### Comparing crystals that contain gold by elastic constant C12 and density

This step of the workflow collects the elastic constant C12 and density of 8 crystals that contain gold, each calculated with r2SCAN using the unnamed plane-wave code.

```
crystal      structure  C12 (GPa)  density (g/cm³)
VAu3            P4/mmm        111            15.81
AlAu              R-3m         99            11.08
AuSi         NiAs type        109            10.43
Ga2Au        CdI2 type         51            10.39
AuPS4              I-4          5             4.30
ScAuO2            R-3m         76             8.24
AlCuAu    half-Heusler        114             9.62
KNa2AuO2          I4mm         17             4.79
```

The two ends of the density column are VAu3, whose value of 15.81 g/cm³ is the highest, and AuPS4, whose value of 4.30 g/cm³ is the lowest. The elastic constant C12 mostly follows the density, so that a higher density tends to come with a higher elastic constant C12.

AlCuAu and AlAu are one counterexample. The density of AlAu (11.08 g/cm³) is higher than that of AlCuAu (9.62 g/cm³), but the elastic constant C12 of AlAu (99 GPa) is lower than that of AlCuAu (114 GPa). Although AuSi and Ga2Au are close in density (10.43 g/cm³ and 10.39 g/cm³), their elastic constant C12 is clearly not the same, at 109 GPa for AuSi and 51 GPa for Ga2Au.